Table of band gaps: crystals of space group Imm2

This table holds calculated band gaps for 11 crystals of space group Imm2. The method was PBEsol, and the program was VASP 6.6.1. The mean atomic mass is not a calculated result but follows from the formula. Band gaps calculated with PBEsol are usually smaller than measured ones.

```
crystal  mean atomic mass (u)  band gap (eV)
ReSb                    154.0           0.00
RbBr                     82.7           4.01
AuAs                    135.9           0.00
CdTe                    120.0           0.63
MgS                      28.2           3.32
AlAs                     51.0           1.24
InP                      72.9           0.49
MoBi                    152.5           0.00
GaSb                     95.7           0.02
AgI                     117.4           1.18
NbAs                     83.9           0.00
```

The mean atomic mass hardly separates RbBr (82.7 u) from NbAs (83.9 u). Their band gaps, 4.01 eV and 0.00 eV, are clearly apart. Crystals with a higher mean atomic mass mostly have a smaller band gap. An exception is CdTe. Its mean atomic mass, 120.0 u, is higher than that of NbAs, 83.9 u, but its band gap, 0.63 eV, is larger than the 0.00 eV of NbAs.